### Volume per atom, formation energy and density across crystals of two elements

Using WC as implemented in SIESTA 5.4.2, we obtain the volume per atom, formation energy and density of 10 crystals of two elements, shown in the table. The mean atomic mass follows from the formula alone and is not a result of the calculations.

```
crystal	structure	volume per atom (Å³)	formation energy (eV/atom)	density (g/cm³)	mean atomic mass (u)
CoAg	P4/mmm	13.9	0.51	10.0	83.40
InAu3	Fm-3m	18.3	-0.10	16.0	176.43
NbSb2	C2/m	22.7	-0.27	8.2	112.14
Ti3Al	P6_3/mmc	16.2	-0.30	4.4	42.65
BaPb3	R-3m	33.0	-0.47	9.5	189.73
AlPd3	I4/mcm	14.5	-0.66	9.9	86.56
PtSi	Pnma	15.1	-0.71	12.3	111.58
GeO2	P6_222	16.5	-1.46	3.5	34.88
MoO2	P4_2/mnm	10.9	-2.05	6.5	42.65
CaF2	Pnma	12.1	-4.21	3.6	26.02
```

- The volume per atom mostly increases along with the mean atomic mass: a higher mean atomic mass usually comes with a larger volume per atom.
- The tendency does not hold for CoAg and GeO2. With a mean atomic mass of 83.40 u, CoAg exceeds GeO2 (34.88 u) in this respect, but its volume per atom of 13.9 Å³ is smaller than that of GeO2, which is 16.5 Å³.
- BaPb3 has the largest volume per atom in the table (33.0 Å³), and MoO2 has the smallest volume per atom (10.9 Å³).